For 6 crystals of space group P3m1 that contain phosphorus we calculated the volume per atom and formation energy with SevenNet-0, using SevenNet 0.13.0, and the results are collected in the following table. The column with the mean atomic mass needs no calculation, since the formula fixes it.

```
crystal	mean atomic mass (u)	volume per atom (Å³)	formation energy (eV/atom)
GaInSbP	84.32	28.104	-0.131
InBPN	42.65	14.040	-0.151
AlBiAsP	85.46	27.735	-0.181
GaInAsP	72.61	24.931	-0.292
GaBPN	31.38	12.366	-0.326
AlBPN	20.69	11.610	-0.677
```

GaInSbP has the largest volume per atom here, 28.104 Å³, while AlBPN has the smallest volume per atom, 11.610 Å³. As a rule of thumb for this table, the volume per atom is larger in crystals whose mean atomic mass is higher. Not every pair fits. AlBiAsP has a mean atomic mass of 85.46 u and GaInSbP one of 84.32 u, so the mean atomic mass of AlBiAsP is higher, but the volume per atom of AlBiAsP is smaller: 27.735 Å³, compared with 28.104 Å³ for GaInSbP. Replacing one element by heavier members of its group, AlBPN 11.610 Å³, GaBPN 12.366 Å³, InBPN 14.040 Å³, raises the volume per atom each time. The mean volume per atom is 12.672 Å³ for the 3 crystals that contain boron and 26.923 Å³ for those that do not.